Below are the calculated Young's modulus, elastic constant C33 and bulk modulus of 7 crystals that contain gallium. All values come from MACE-MPA-0+D3(BJ) calculations in MACE 0.3.16.

| crystal | structure | Young's modulus (GPa) | C33 (GPa) | bulk modulus (GPa) |
|---|---|---|---|---|
| GaTe | P6_3mc | 49 | 39.1 | 31.00 |
| Ga4Se3S | P3m1 | 55 | 52.7 | 37.40 |
| GaTlCu2S4 | I-4 | 63 | 92.0 | 72.43 |
| Ga2AsP | R3m | 104 | 149.2 | 80.75 |
| AlGaB2N4 | P-6m2 | 123 | 69.0 | 133.02 |
| AlGaAg2O4 | R-3m | 162 | 468.9 | 155.30 |
| Al3GaO6 | R-3 | 276 | 287.9 | 187.45 |

Among these crystals, the bulk modulus is highest for Al3GaO6, at 187.45 GPa, and lowest for GaTe, at 31.00 GPa. Sorting the table by Young's modulus gives the same order as sorting it by bulk modulus, without exception.